The table lists effective hole mass and band gap for 8 crystals that contain yttrium, calculated with PBE in Quantum ESPRESSO 7.5. Mean atomic mass is not a calculated result. It follows from the formula.

```
crystal,mean atomic mass (u),hole mass (mₑ),band gap (eV)
YScBi2O6 (P3m1),64.8,0.568,1.96
Y3SiBrN4 (P-43m),47.9,1.299,1.96
LaY5Nb2O14 (C2/m),45.1,1.998,2.95
KYZr2O6 (Amm2),40.6,1.727,3.72
YScN2 (P3m1),40.5,0.473,1.42
YAlGa4N6 (P3m1),39.9,0.612,1.78
Y3Si6N11 (P4bm),29.5,1.600,3.10
YGa2B3N6 (P3m1),28.7,0.602,0.89
```

A larger effective hole mass generally goes with a larger band gap here, though not in every case. Compare YAlGa4N6 and YScBi2O6. YAlGa4N6 has a larger effective hole mass (0.612 mₑ vs 0.568 mₑ), but its band gap is smaller: 1.78 eV vs 1.96 eV. Band gap spans from 0.89 eV for YGa2B3N6 to 3.72 eV for KYZr2O6.